For 10 crystals that contain indium, the shear modulus and heat capacity at 300 K were calculated with PBEsol, using VASP 6.6.1. The results are collected in the following table.

| crystal | shear modulus (GPa) | isobaric heat capacity at 300 K (J/(K·mol of atoms)) |
|---|---|---|
| InNiBi (half-Heusler) | 29 | 25.4 |
| In4SbAs2P (R3m) | 24 | 23.7 |
| Al2InAs3 (Imm2) | 35 | 22.7 |
| InAgS2 (I-42d) | 16 | 23.1 |
| Zr3InN4 (Pm-3m) | 114 | 20.9 |
| InNiSb (half-Heusler) | 38 | 25.0 |
| ZrInAu2 (Heusler) | 32 | 25.3 |
| Sc3InB (Pm-3m) | 57 | 23.0 |
| AlIn3P4 (P-4m2) | 35 | 22.2 |
| YScIn2N4 (R-3m) | 97 | 20.9 |

Where the heat capacity at 300 K was higher, the shear modulus was mostly lower. This did not hold for ZrInAu2 and InAgS2. The heat capacity at 300 K of ZrInAu2 was higher (25.3 J/(K·mol of atoms) against 23.1 J/(K·mol of atoms)), while its shear modulus was higher (32 GPa against 16 GPa). The shear modulus ranged from 16 GPa for InAgS2 to 114 GPa for Zr3InN4.